### Mean nearest-neighbour distance and density of selected crystals of space group Fd-3m

For 8 crystals of space group Fd-3m I calculated mean nearest-neighbour distance and density with WC. The runs were done in SIESTA, and the results are in the table. Note on the mass column: it is determined by the formula and involves no calculation.

| crystal | mean nearest-neighbour distance (Å) | mean atomic mass (u) | density (g/cm³) |
|---|---|---|---|
| Ta2Cd2O7 | 2.044 | 64 | 8.297 |
| AuO2 | 2.108 | 76 | 8.023 |
| Sn3N4 | 2.150 | 59 | 7.142 |
| Ge3N4 | 1.944 | 39 | 6.358 |
| Nb2Cd2O7 | 2.046 | 48 | 6.198 |
| LiCd | 2.850 | 60 | 5.563 |
| LiGa | 2.684 | 38 | 4.279 |
| LiO2 | 1.972 | 13 | 1.332 |

Of all entries, Ta2Cd2O7 has the highest density, at 8.297 g/cm³. LiO2 has the lowest, at 1.332 g/cm³. As a rule, mean atomic mass and density go up together here: a higher mean atomic mass mostly comes with a higher density. The tendency breaks for LiCd and Ge3N4. Although the mean atomic mass of LiCd (60 u) is higher than that of Ge3N4 (39 u), the density of LiCd (5.563 g/cm³) is lower than that of Ge3N4 (6.358 g/cm³). LiCd has the heavier atoms but is still less dense than Ge3N4, because its atoms take up more room: 17.81 Å³ per atom against 10.22 Å³. Density is mean atomic mass over volume per atom, and the volume difference outweighs the mass difference. Mean density: 3.725 g/cm³ for the 3 crystals that contain lithium, 7.204 g/cm³ for the remaining ones.